Calculated shear modulus, longitudinal speed of sound and transverse speed of sound for crystals of three elements

The following table gives calculated shear modulus, longitudinal speed of sound and transverse speed of sound for 15 crystals of three elements. The calculations used SevenNet-l3i5 and were carried out with SevenNet. Unlike the other columns, the mean atomic mass is obtained from the formula alone.

| crystal | structure | shear modulus (GPa) | mean atomic mass (u) | longitudinal speed of sound (km/s) | transverse speed of sound (km/s) |
|---|---|---|---|---|---|
| Zn2SeS | P3m1 | 24.6 | 60 | 4.563 | 2.32 |
| CdSn4Se5 | I4/m | 20.7 | 98 | 3.547 | 1.85 |
| Al2CuSe4 | spinel | 20.9 | 62 | 4.475 | 2.07 |
| In4As3P | P-43m | 24.0 | 89 | 3.972 | 2.16 |
| Sc6AlN7 | C2/m | 136.8 | 28 | 9.582 | 5.70 |
| Co2Ni3Si10 | Immm | 31.6 | 38 | 6.665 | 2.54 |
| Zn2TeSe | P-4m2 | 20.6 | 84 | 3.873 | 1.98 |
| AlCuTe2 | R-3m | 22.3 | 86 | 3.723 | 1.87 |
| Mn6FeNi | Pm-3 | 84.7 | 56 | 6.340 | 3.22 |
| PdRuSi2 | Pmc2_1 | 55.3 | 66 | 5.741 | 2.70 |
| Ta3Al3N8 | P-6 | 34.4 | 53 | 5.345 | 2.37 |
| W2Si3Ge | Pm | 96.0 | 87 | 5.817 | 3.06 |
| MnFe6Co | Amm2 | 59.5 | 56 | 6.030 | 2.70 |
| HfNiO3 | R-3 | 60.7 | 57 | 5.472 | 2.71 |
| Mg3ZnO4 | Pm-3m | 91.8 | 25 | 8.023 | 4.63 |

A higher shear modulus goes, for most of the crystals, with a higher transverse speed of sound. One case that departs from this is CdSn4Se5, whose shear modulus of 20.7 GPa exceeds the 20.6 GPa of Zn2TeSe, while its transverse speed of sound of 1.85 km/s is lower than the 1.98 km/s of Zn2TeSe.